**Elastic constant C44 and elastic constant C33 of crystals that contain zinc**

For 11 crystals that contain zinc the elastic constant C44 and elastic constant C33 were computed with PBEsol, using GPAW 26.7.0, and the results are listed below.

<table>
<tr><th>crystal</th><th>structure</th><th>C44 (GPa)</th><th>C33 (GPa)</th></tr>
<tr><td>Zn3BeS4</td><td>P3m1</td><td>32.07</td><td>170.8</td></tr>
<tr><td>Zn2BeSeS2</td><td>P3m1</td><td>31.90</td><td>158.2</td></tr>
<tr><td>ZnCdO2</td><td>P-4m2</td><td>36.44</td><td>150.4</td></tr>
<tr><td>Zn6TeS5</td><td>P31m</td><td>26.51</td><td>140.6</td></tr>
<tr><td>ZnBeTeSe</td><td>P3m1</td><td>27.27</td><td>137.8</td></tr>
<tr><td>ZnSnAsP</td><td>P3m1</td><td>21.26</td><td>123.9</td></tr>
<tr><td>Zn2TeS</td><td>P3m1</td><td>22.05</td><td>121.7</td></tr>
<tr><td>Zn2HgTeS2</td><td>P3m1</td><td>11.67</td><td>115.7</td></tr>
<tr><td>ZnPbAsP</td><td>P3m1</td><td>14.89</td><td>113.7</td></tr>
<tr><td>Zn2HgTeSe2</td><td>P3m1</td><td>18.69</td><td>99.4</td></tr>
<tr><td>Zn2HgTe2S</td><td>P3m1</td><td>16.94</td><td>96.9</td></tr>
</table>

Looking at the elastic constant C44, the range runs from 11.67 GPa for Zn2HgTeS2 up to 36.44 GPa for ZnCdO2. Crystals with a higher elastic constant C44 tend to have a higher elastic constant C33 as well, though this is a tendency rather than a strict rule. The trend does not hold everywhere. Zn2HgTeSe2 has a higher elastic constant C44 than Zn2HgTeS2 (18.69 GPa vs. 11.67 GPa), and still its elastic constant C33 (99.4 GPa) is lower than that of Zn2HgTeS2 (115.7 GPa). Averaged over the 3 entries that contain mercury, the elastic constant C44 is 15.77 GPa, compared with 26.55 GPa for the remaining ones.